The table holds calculated band gaps of 11 crystals of four elements. Method: B3LYP. Program: VASP 6.6.1. These calculations start from structures relaxed with another method, r2SCAN. The mean atomic mass follows directly from the formula. It was not calculated.

| crystal | band gap (eV) | mean atomic mass (u) |
|---|---|---|
| Cd5HgTe3S3 (P3m1) | 0.737 | 103.47 |
| SnPb4Se2S3 (I4/mmm) | 1.053 | 120.16 |
| Zn2SiGeSb4 (Pc) | 1.123 | 89.81 |
| Ga2CuAuSe4 (I-4) | 1.134 | 89.48 |
| Sc4MnZnSe8 (F-43m) | 1.570 | 66.57 |
| BaCdPF (P4/nmm) | 2.309 | 74.93 |
| BaTi2SnO7 (Imma) | 2.983 | 42.16 |
| Al2Ga3InN6 (P-4m2) | 3.124 | 38.50 |
| YAl2Ga3N6 (P-4m2) | 3.288 | 36.34 |
| Sc3Al3In2N8 (Cm) | 3.477 | 34.84 |
| Rb2KAsF6 (Fm-3m) | 6.347 | 39.89 |

The band gap is largest for Rb2KAsF6 (6.347 eV) and smallest for Cd5HgTe3S3 (0.737 eV). Crystals with a larger band gap mostly have a lower mean atomic mass. Compare Rb2KAsF6 and YAl2Ga3N6. For Rb2KAsF6, the band gap is 6.347 eV, for YAl2Ga3N6 it is 3.288 eV. So the band gap of Rb2KAsF6 is larger. But the mean atomic mass of Rb2KAsF6, 39.89 u, is higher than that of YAl2Ga3N6, 36.34 u. For the 3 crystals that contain selenium, the band gap averages 1.252 eV. For the remaining crystals it averages 2.924 eV.

Some of these crystals exist only on paper. Calculations of this kind cannot tell which ones can be made.